For 8 crystals of space group C2 that contain copper I calculated net spin moment per atom and formation energy with PBEsol. The runs were done in GPAW 26.7.0, and the results are in the table. Note on the mass column: it is determined by the formula and involves no calculation.

| crystal | net moment per atom (μB) | formation energy (eV/atom) | mean atomic mass (u) |
|---|---|---|---|
| CoCu | 0.816 | 0.15 | 61.24 |
| Co3NiCu4 | 0.638 | 0.13 | 61.21 |
| CoNiCu | 0.730 | 0.10 | 60.39 |
| NiCu | 0.100 | 0.04 | 61.12 |
| V2MnCuTe7 | 0.400 | 0.02 | 101.23 |
| V2MnCuSe7 | 0.385 | -0.28 | 70.29 |
| V2MnCuS7 | 0.361 | -0.48 | 40.44 |
| CoCuF8 | 0.200 | -1.24 | 27.45 |

- Of all entries, CoCu has the largest net spin moment per atom, at 0.816 μB. NiCu has the smallest, at 0.100 μB.
- Sorting by net spin moment per atom roughly sorts by formation energy as well, with a larger net spin moment per atom usually meaning a higher formation energy.
- V2MnCuSe7 and NiCu do not fit the tendency. The net spin moment per atom of V2MnCuSe7 is larger (0.385 μB against 0.100 μB), while its formation energy is lower (-0.28 eV/atom against 0.04 eV/atom).
- 4 of the crystals contain cobalt. Their mean net spin moment per atom is 0.596 μB, compared with 0.311 μB for the rest.
- For V2MnCuS7 0.361 μB, V2MnCuSe7 0.385 μB, V2MnCuTe7 0.400 μB, where one element moves down its group, each step gives a larger value of net spin moment per atom.